The following table gathers 18 films with (11-20) faces that contain nitrogen, together with their mean nearest-neighbour distance and surface energy as calculated at the PET-MAD-S 1.6 level in UPET.

| crystal | crystal structure | film | mean nearest-neighbour distance (Å) | surface energy (J/m²) |
|---|---|---|---|---|
| B2PN(11-20) | R3m | 8.7 Å | 1.635 | 0.511 |
| ZnSiN2(11-20) | P3m1 | 9.2 Å | 1.756 | 1.157 |
| ScAlN2(11-20) | P3m1 | 6.7 Å | 1.886 | 1.618 |
| WN(11-20) | wurtzite | 8.7 Å | 1.968 | 1.476 |
| AlIn3N4(11-20) | P3m1 | 8.6 Å | 2.011 | 1.405 |
| YSc2AlN4(11-20) | R3m | 6.3 Å | 2.013 | 2.208 |
| YAl2InN4(11-20) | R3m | 7.8 Å | 2.040 | 1.826 |
| Li2SnN2(11-20) | P-3m1 | 4.9 Å | 2.059 | 1.626 |
| ScCu2IN2(11-20) | P-6m2 | 4.8 Å | 2.064 | 0.684 |
| Li4IN(11-20) | R-3m | 5.8 Å | 2.070 | 0.181 |
| NbMoN2(11-20) | P-6m2 | 5.9 Å | 2.071 | 1.871 |
| TiTaCN(11-20) | R3m | 9.2 Å | 2.094 | 3.300 |
| GaInSbN(11-20) | R3m | 3.9 Å | 2.096 | 0.287 |
| HfMoN2(11-20) | P-6m2 | 4.4 Å | 2.097 | 2.540 |
| TaNbN2(11-20) | P-6m2 | 8.9 Å | 2.130 | 2.552 |
| GaInAsN(11-20) | P3m1 | 7.4 Å | 2.140 | -0.140 |
| TaN(11-20) | WC type | 10.2 Å | 2.158 | 3.326 |
| AlIn4Sb3N2(11-20) | R3m | 8.3 Å | 2.360 | 0.189 |

Of all the crystals here, AlIn4Sb3N2(11-20) has the largest mean nearest-neighbour distance (2.360 Å), while B2PN(11-20) has the smallest (1.635 Å). The surface energy and the mean nearest-neighbour distance do not appear to be related in any clear way for these crystals.